**Volume per atom, formation energy and maximum zone-centre phonon frequency without LO shift of crystals that contain hafnium**

The values below are calculated, not measured. They give the volume per atom, formation energy and maximum zone-centre phonon frequency without LO shift of 10 crystals that contain hafnium, from PET-OMat-S runs in UPET.

| crystal | structure | volume per atom (Å³) | formation energy (eV/atom) | max. phonon at Γ, no LO shift (cm⁻¹) |
|---|---|---|---|---|
| HfTiNbN3 | Imm2 | 10.85 | −1.523 | 589.1 |
| Hf2VCN2 | Imm2 | 11.09 | −1.302 | 647.1 |
| ZrHfWN3 | Imm2 | 11.35 | −1.198 | 588.1 |
| ZrHf2MoC4 | C2/m | 12.00 | −0.729 | 689.7 |
| HfCoNiSi2 | I-4m2 | 13.44 | −0.735 | 507.9 |
| HfV3Si3Ge | Pm | 14.61 | −0.403 | 460.7 |
| Hf5TaC4 | P3m1 | 14.96 | −0.706 | 615.4 |
| HfFePd6 | P4/mmm | 15.42 | −0.495 | 202.8 |
| HfNiSiGe | Pm | 15.71 | −0.349 | 350.8 |
| HfTiS4 | P2_1/m | 19.01 | −1.326 | 346.9 |

The volume per atom is largest for HfTiS4 (19.01 Å³) and smallest for HfTiNbN3 (10.85 Å³). Crystals with a larger volume per atom mostly have a lower maximum zone-centre phonon frequency without LO shift. There are exceptions. Among the departures from this tendency is ZrHf2MoC4. Its volume per atom of 12.00 Å³ exceeds the 10.85 Å³ of HfTiNbN3, whereas its maximum zone-centre phonon frequency without LO shift (689.7 cm⁻¹) is higher than the 589.1 cm⁻¹ found for HfTiNbN3. Group the crystals that contain nitrogen. There are 3 of them, with a mean volume per atom of 11.10 Å³. The others average 15.02 Å³. Some of these crystals exist only on paper. Calculations like these do not show which ones can be made.